Table of maximum atomic spin moment and density of states near the Fermi level for crystals of space group I4/mmm

Below are 6 crystals of space group I4/mmm. For each, the table gives maximum atomic spin moment and density of states near the Fermi level as calculated with r2SCAN in Quantum ESPRESSO. The calculations use structures relaxed beforehand with PBEsol.

| crystal | max. spin moment of an atom (μB) | DOS within 0.2 eV of the Fermi level (states/eV per atom) |
|---|---|---|
| Fe2PdPt | 3.34 | 0.6 |
| Fe2NiPt | 3.20 | 0.6 |
| MnP4 | 2.73 | 0.4 |
| Co2W | 1.24 | 0.7 |
| LaCo2P2 | 0.64 | 0.6 |
| SrCo2P2 | 0.52 | 0.5 |

The largest maximum atomic spin moment is that of Fe2PdPt, at 3.34 μB. The smallest maximum atomic spin moment is that of SrCo2P2, at 0.52 μB. No clear trend connects density of states near the Fermi level with maximum atomic spin moment for these crystals. Crystals that contain cobalt number 3. On average their maximum atomic spin moment is 0.80 μB. For the remaining crystals it is 3.09 μB.